Point defects in crystals that contain silicon: calculated change in volume per atom and distance to the site's neighbours

The table below lists the change in volume per atom and distance to the site's neighbours of 10 point defects in crystals that contain silicon, calculated with r2SCAN in VASP 6.6.1.

```
crystal    crystal structure                      defect  change in volume (%)  mean distance to neighbours (Å)
Si3N4                  Fd-3m  Al-doped, cell of 28 atoms                   1.1                             1.95
Mg2Si           antifluorite  Bi-doped, cell of 48 atoms                   1.5                             2.94
Si4GeC3                 Amm2                     8.33% B                   1.3                             2.00
SiGe2C                   R3m                     14.3% S                   5.1                             2.20
MoSiC2                 P-4m2                     6.25% B                   0.8                             2.07
Si5Pb                   P3m1  Al-doped, cell of 24 atoms                  −2.5                             2.41
Si3Ge                  P-6m2                     4.17% P                  −0.3                             2.39
SiGe                   P-3m1  Sb-doped, cell of 32 atoms                   2.0                             2.59
Si13Ge                   R3m                     7.69% P                  −1.2                             2.31
Si3Ge5Sn2                R3m   P-doped, cell of 30 atoms                  −0.1                             2.48
```

The values in the table reveal no clear connection between distance to the site's neighbours and change in volume per atom. Of all entries, SiGe2C with 14.3% S shows the largest change in volume per atom and Al-doped Si5Pb the smallest, with values of 5.1 % and −2.5 %.